The table lists the electron affinity, band gap and ionisation energy of 15 films that contain silicon, calculated with PBE in GPAW 26.7.0.

\begin{tabular}{lrrrrr}
\hline
crystal & crystal structure & film & electron affinity (eV) & band gap (eV) & ionisation energy (eV) \\
\hline
SiO2(0001) & P3\_221 & 14.7 Å & 4.7 & 3.664 & 8.397 \\
ZnSiO3(100) & C2/m & 11.8 Å & 5.0 & 1.343 & 6.323 \\
TiSiO4(100) & Pmn2\_1 & 7.1 Å & 4.4 & 1.548 & 5.904 \\
PtSiS(001) & P2\_13 & 11.7 Å & 4.9 & 0.569 & 5.484 \\
SiC(110) & zinc blende & 7.8 Å, H-capped & 3.0 & 2.073 & 5.112 \\
Si3H(111) & – & 10 Å, H-capped, H at the surface & 3.7 & 1.146 & 4.839 \\
SiSnC2(11-20) & P3m1 & 8.4 Å & 4.5 & 0.304 & 4.822 \\
MgSiN2(100) & Pna2\_1 & 10.6 Å & 2.7 & 2.126 & 4.777 \\
SiSn3(11-20) & R3m & 6.7 Å, H-capped & 3.7 & 1.001 & 4.745 \\
SiGe5(11-20) & P3m1 & 6.0 Å, H-capped & 3.4 & 1.272 & 4.675 \\
Si3C(11-20) & P3m1 & 3.4 Å & 4.4 & 0.163 & 4.602 \\
SiGe2(001) & Cmcm & 6.6 Å, H-capped & 3.8 & 0.798 & 4.599 \\
Si3Sn(10-10) & P-3m1 & 10.5 Å, H-capped & 3.9 & 0.311 & 4.257 \\
CaAl2Si2(11-20) & – & 8 Å, Ca at the surface & 3.5 & 0.448 & 3.924 \\
SrCaSi(001) & Pnma & 9.1 Å & 2.2 & 0.257 & 2.499 \\
\hline
\end{tabular}

- Where the ionisation energy is higher, the band gap is usually larger too.
- PtSiS(001) and MgSiN2(100) do not follow this: PtSiS(001) has the higher ionisation energy (5.484 eV against 4.777 eV), but its band gap is smaller (0.569 eV against 2.126 eV).
- SiSnC2(11-20) versus SiGe2(001) is a further counterexample: the ionisation energy is higher for SiSnC2(11-20) (4.822 eV against 4.599 eV), whereas the band gap is smaller for SiSnC2(11-20) (0.304 eV against 0.798 eV).
- The mean ionisation energy is 6.875 eV for the 3 crystals that contain oxygen and 4.528 eV for all others.